Table of net spin moments per atom for crystals that contain sulfur

Using SIESTA and PBE, the net spin moments per atom were calculated for 9 crystals that contain sulfur, as listed in the table below. The structures used here come from an earlier relaxation with PBEsol. Keep in mind that the mean atomic mass comes straight from the formula, not from the calculations.

```
crystal    structure  net moment per atom (μB)  mean atomic mass (u)
CrAuS2          R-3m                     0.000                    78
CrCuS2          R-3m                     0.000                    45
MnS           Cmc2_1                     0.000                    43
CrAgS2          R-3m                     0.000                    56
InMo4S8        F-43m                     0.045                    58
CuSO4         Pmn2_1                     0.091                    27
LiVGaS4         Imma                     0.144                    37
BaRu2Sb2S     P4/mmm                     0.234                   103
MnCoS2         P-3m1                     0.571                    44
```

For the 3 crystals that contain chromium, the mean net spin moment per atom is 0.000 μB, while the other crystals average 0.181 μB. The net spin moment per atom does not follow the mean atomic mass in any clear way here.